### Computed values of minimum direct gap, electron affinity and ionisation energy for films that contain cadmium

VASP calculations at the PW91 level were carried out for 7 films that contain cadmium, and the resulting minimum direct gap, electron affinity and ionisation energy are tabulated below. The calculations were performed on structures previously relaxed at the PBEsol level.

| crystal | crystal structure | film | minimum direct gap (eV) | electron affinity (eV) | ionisation energy (eV) |
|---|---|---|---|---|---|
| CdHgTeS(11-20) | P3m1 | 4.4 Å | 2.0 | 3.578 | 5.550 |
| ZnCdTe2(110) | I-42d | 8.9 Å | 1.6 | 3.623 | 5.272 |
| ZnCdSe2(11-20) | P3m1 | 6.2 Å | 2.0 | 3.899 | 5.874 |
| CdHgS2(11-20) | P3m1 | 4.2 Å | 1.9 | 4.000 | 5.893 |
| ZnCdSeS(11-20) | R3m | 8.1 Å | 1.8 | 4.065 | 5.899 |
| CdAs(010) | Pbca | 11.7 Å | 0.5 | 4.166 | 4.659 |
| CdPb2SeS2(10-10) | P-3m1 | 10.7 Å | 0.9 | 4.345 | 4.968 |

Crystals with a larger minimum direct gap tend to have a smaller electron affinity. An exception is formed by CdHgS2(11-20) and ZnCdTe2(110): the minimum direct gap of CdHgS2(11-20) (1.9 eV) is larger than that of ZnCdTe2(110) (1.6 eV), yet its electron affinity (4.000 eV) is larger than that of ZnCdTe2(110) (3.623 eV).